**Computed substitution energy and density of states near the Fermi level of selected antimony-doped crystals**

The table below lists the substitution energy and density of states near the Fermi level of 14 antimony-doped crystals, all calculated with PBE+D3(BJ) in VASP 6.6.1.

```
crystal    crystal structure                                                              defect  substitution energy (eV)  DOS within 0.4 eV of the Fermi level (states/eV per atom)
Hf2TeSe2S               P3m1                                          Sb-doped, cell of 24 atoms                      1.24                                                        0.5
PtSnSe3S                P3m1                                          Sb-doped, cell of 24 atoms                      1.25                                                        0.2
TiWTe2S2               P-6m2                                          Sb-doped, cell of 24 atoms                      0.32                                                        0.5
ZrSnTe4                P-3m1                                          Sb-doped, cell of 24 atoms                      0.36                                                        0.5
Sc2CuSeS3              P-6m2                                          Sb-doped, cell of 28 atoms                      2.70                                                        0.4
TaMoS4                 P-3m1                                          Sb-doped, cell of 36 atoms                      2.12                                                        0.3
W3MoTe8                   Pm                                          Sb-doped, cell of 24 atoms                      0.52                                                        0.3
Pt3TeSe5                P3m1                                          Sb-doped, cell of 36 atoms                      0.05                                                        0.3
ReSnS4                 P-6m2                                          Sb-doped, cell of 24 atoms                      0.34                                                        0.3
NbMo3S8                 Pmm2                                          Sb-doped, cell of 24 atoms                      2.16                                                        0.3
VWSeS3                  P3m1                                          Sb-doped, cell of 24 atoms                      4.20                                                        0.4
ZrNbMo2S8               P3m1                                          Sb-doped, cell of 36 atoms                      3.94                                                        0.4
WMoS2O2                P-6m2  Sb-doped, −1% biaxial strain in the (0001) plane, cell of 24 atoms                      4.80                                                        0.3
ZrSnTeSe3               P3m1                                          Sb-doped, cell of 24 atoms                      0.71                                                        0.2
```

The substitution energy and the density of states near the Fermi level do not appear to be related in any obvious way here. Taking the 6 crystals that contain tellurium on their own gives a mean substitution energy of 0.53 eV, while the rest of the table averages 2.69 eV.